The following table gives band gaps for 11 crystals that contain aluminium. The values were obtained with HSE06@PBE, as implemented in GPAW. Structural relaxation was done separately, with PBE, before these calculations. Unlike the other columns, the mean atomic mass requires no calculation beyond the formula.

```
crystal,mean atomic mass (u),band gap (eV)
LiAlF4 (R-3m),18.3,8.620
Al5BN6 (P3m1),19.1,5.313
Al2O3 (Ia-3),20.4,6.995
YAl2N3 (P3m1),30.8,3.240
RbAlGeO4 (P6_3),35.6,5.516
Al2GaP3 (Cm),36.1,2.394
Al2Ga3SbN6 (Cm),39.1,0.956
LaAl2BiO6 (P4/nbm),49.8,4.162
Al5Sb2AsP2 (C2),51.5,1.890
Al4Sb2AsP (P-42m),57.2,1.259
BaAl4PbTe8 (P422),105.2,2.114
```

The largest band gap belongs to LiAlF4 (8.620 eV). The smallest belongs to Al2Ga3SbN6 (0.956 eV). Crystals with a larger band gap mostly have a lower mean atomic mass.

The tendency fails for BaAl4PbTe8 and Al2Ga3SbN6. Although BaAl4PbTe8 has the larger band gap, 2.114 eV against 0.956 eV, its mean atomic mass of 105.2 u is higher than the 39.1 u of Al2Ga3SbN6. The 3 crystals that contain antimony have a mean band gap of 1.368 eV. For the others, the mean is 4.794 eV.